Crystals of three elements: density, density of states at the Fermi level and mean nearest-neighbour distance

Below are the density, density of states at the Fermi level and mean nearest-neighbour distance of 7 crystals of three elements, all calculated in Quantum ESPRESSO at the PBEsol level.

```json
[
  {"crystal": "NiIrSi (P6_3/mmc)", "density (g/cm³)": 12.9, "DOS at the Fermi level (states/eV per atom)": 0.563, "mean nearest-neighbour distance (Å)": 2.390},
  {"crystal": "MnAl3O6 (R3)", "density (g/cm³)": 4.3, "DOS at the Fermi level (states/eV per atom)": 0.535, "mean nearest-neighbour distance (Å)": 1.878},
  {"crystal": "NbSnC2 (P-4m2)", "density (g/cm³)": 6.4, "DOS at the Fermi level (states/eV per atom)": 0.524, "mean nearest-neighbour distance (Å)": 2.115},
  {"crystal": "TiNbGe2 (Amm2)", "density (g/cm³)": 7.3, "DOS at the Fermi level (states/eV per atom)": 0.457, "mean nearest-neighbour distance (Å)": 2.705},
  {"crystal": "ZrMoP (P-62m)", "density (g/cm³)": 7.8, "DOS at the Fermi level (states/eV per atom)": 0.438, "mean nearest-neighbour distance (Å)": 2.564},
  {"crystal": "Ta2VC2 (R-3m)", "density (g/cm³)": 12.4, "DOS at the Fermi level (states/eV per atom)": 0.336, "mean nearest-neighbour distance (Å)": 2.128},
  {"crystal": "WMoC2 (P3m1)", "density (g/cm³)": 10.3, "DOS at the Fermi level (states/eV per atom)": 0.283, "mean nearest-neighbour distance (Å)": 1.968}
]
```

No clear link between density and density of states at the Fermi level appears in these values. At the extremes of density of states at the Fermi level stand NiIrSi with 0.563 states/eV per atom and WMoC2 with 0.283 states/eV per atom. The 3 crystals that contain carbon average 0.381 states/eV per atom in density of states at the Fermi level, the others 0.498 states/eV per atom.